## Comparing lattice parameter a, density and band gap across crystals of space group P-3

We calculated lattice parameter a, density and band gap for 8 crystals of space group P-3. The method was PBEsol and the program was GPAW 26.7.0. The results are collected in the table below. The mean atomic mass follows from the formula alone. No calculation of the crystal is needed for it.

| crystal | a (Å) | density (g/cm³) | mean atomic mass (u) | band gap (eV) |
|---|---|---|---|---|
| K3NaW2O6 | 6.250 | 4.141 | 50.3 | 1.99 |
| Na2TeO3 | 5.764 | 4.088 | 36.9 | 3.27 |
| KNa3Te2O6 | 5.912 | 3.958 | 38.3 | 3.53 |
| K3NaTe2O6 | 6.097 | 3.775 | 41.0 | 3.52 |
| K2SnF6 | 5.901 | 3.697 | 34.5 | 5.42 |
| K2TeO3 | 6.266 | 3.556 | 42.3 | 3.51 |
| K2SnAs2S6 | 6.661 | 3.228 | 49.0 | 1.22 |
| K3NaSe2O6 | 5.963 | 3.195 | 32.9 | 4.29 |

The lattice parameter a and the mean atomic mass tend to move together. A crystal with a larger lattice parameter a usually has a higher mean atomic mass as well. The tendency does not hold everywhere. Take K3NaSe2O6 and Na2TeO3. The lattice parameter a of K3NaSe2O6 is 5.963 Å and that of Na2TeO3 is 5.764 Å, so K3NaSe2O6 has the larger lattice parameter a. Even so, the mean atomic mass of K3NaSe2O6 is lower than that of Na2TeO3, 32.9 u compared with 36.9 u.